Density of states near the Fermi level and formation energy of crystals of four elements

I used GPAW with r2SCAN to calculate the density of states near the Fermi level and formation energy of 15 crystals of four elements, and the table lists the results. The mean atomic mass in the table is not a result of the calculations but follows from the chemical formula.

```
crystal,structure,mean atomic mass (u),DOS within 0.2 eV of the Fermi level (states/eV per atom),formation energy (eV/atom)
Sr2TaFeO6,P4/mmm,50.8,0.14,-2.89
ZnAl2GeO6,P-6m2,28.8,0.07,-2.14
Hf3TiCN3,P4mm,79.7,0.31,-1.72
Ti2NbVN4,Cmmm,37.0,0.50,-1.51
Ti2TaNbN4,Cmmm,53.2,0.42,-1.51
MgCdCu2O4,Pm,41.0,0.33,-1.20
Nb3V2CN4,Amm2,44.9,0.41,-1.06
TaNb3CN3,Pmm2,64.2,0.45,-1.01
HfTiSiGe,P2_1/m,81.8,0.37,-0.73
Ti2NbMoC4,P2/m,41.6,0.36,-0.73
HfTa3Al2C2,P3m1,99.9,0.31,-0.67
TiTaWC3,I4mm,74.8,0.29,-0.59
Ti2NbMoSi4,Pmm2,49.6,0.42,-0.38
TiTaAl3Co,Amm2,61.4,0.40,-0.35
VWSi2Ge2,P4mm,72.7,0.32,-0.15
```

- Of the crystals in the table, Ti2NbVN4 has the highest density of states near the Fermi level (0.50 states/eV per atom) and ZnAl2GeO6 the lowest (0.07 states/eV per atom).
- The density of states near the Fermi level does not follow the formation energy in any evident way here.
- Crystals that contain oxygen, of which there are 3, average 0.18 states/eV per atom in density of states near the Fermi level, while the others average 0.38 states/eV per atom.